# Table of density of states near the Fermi level and lattice parameter a for crystals with the Heusler structure

The following density of states near the Fermi level and lattice parameter a of 10 crystals with the Heusler structure were calculated with Quantum ESPRESSO 7.5 at the LDA level. The mean atomic mass needs no calculation of the crystal and is derived from the formula alone.

```
crystal	DOS within 0.2 eV of the Fermi level (states/eV per atom)	mean atomic mass (u)	a (Å)
LiCu2Ge	0.22	52	5.72
TiGaNi2	0.81	59	5.75
LiGa2Ru	0.40	62	5.92
NbGaNi2	0.58	70	5.86
AlRuMo2	1.21	80	6.12
TaAlNi2	0.56	81	5.87
TaGaNi2	0.53	92	5.85
TaInNi2	0.54	103	6.04
Ir2SiGe	1.15	121	6.01
ZrInAu2	0.34	150	6.66
```

A larger lattice parameter a generally goes with a higher mean atomic mass across these crystals. LiGa2Ru and TaGaNi2 go against this tendency: LiGa2Ru has the larger lattice parameter a (5.92 Å against 5.85 Å), yet its mean atomic mass is lower (62 u against 92 u).

Among these crystals, the largest lattice parameter a belongs to ZrInAu2 and the smallest lattice parameter a to LiCu2Ge. The lattice parameter a does not change in one direction through TaAlNi2 5.87 Å, TaGaNi2 5.85 Å, TaInNi2 6.04 Å, although only a single element descends its group.